### Calculated density, formation energy and volume per atom of crystals of space group C2/m

The table below lists the density, formation energy and volume per atom of 11 crystals of space group C2/m, which I calculated with MACE-MPA-0 in MACE. The column with the mean atomic mass needs no calculation, since the formula already fixes it.

```
crystal     density (g/cm³)  formation energy (eV/atom)  volume per atom (Å³)  mean atomic mass (u)
Si2Ge                  3.35                      0.0155                21.293                  42.9
Pb4TeSeS2              7.61                     −0.5057                30.000                 137.4
TaAsP                  9.40                     −0.5452                16.897                  95.6
VP2                    4.61                     −0.6240                13.549                  37.6
Cr3S4                  3.95                     −0.6648                17.057                  40.6
Mg2CuHg3O6             8.12                     −1.2271                13.799                  67.5
Zr4Hf2C3N3             8.83                     −1.2769                12.535                  66.7
Sc4AlInN6              5.03                     −1.4116                11.155                  33.8
Ga2O3                  5.70                     −2.0177                10.931                  37.5
Zr2N2O                 5.98                     −2.0938                12.582                  45.3
SrCa3O4                3.77                     −3.0106                14.980                  34.0
```

Where the formation energy is higher, the volume per atom is mostly larger as well. Compare Zr4Hf2C3N3 and SrCa3O4. The formation energy is −1.2769 eV/atom for Zr4Hf2C3N3 and −3.0106 eV/atom for SrCa3O4, the volume per atom 12.535 Å³ and 14.980 Å³. Here the crystal with the higher formation energy has the smaller volume per atom, contrary to the trend. Sc4AlInN6 and Zr2N2O break the tendency too. I get a higher formation energy for Sc4AlInN6 (−1.4116 eV/atom, compared with −2.0938 eV/atom for Zr2N2O), but the volume per atom of Sc4AlInN6 is smaller, at 11.155 Å³ compared with 12.582 Å³. If we sort the table by formation energy, SrCa3O4 comes at one end with −3.0106 eV/atom and Si2Ge at the other with 0.0155 eV/atom. The 4 crystals that contain oxygen have a mean formation energy of −2.0873 eV/atom, the others one of −0.7161 eV/atom.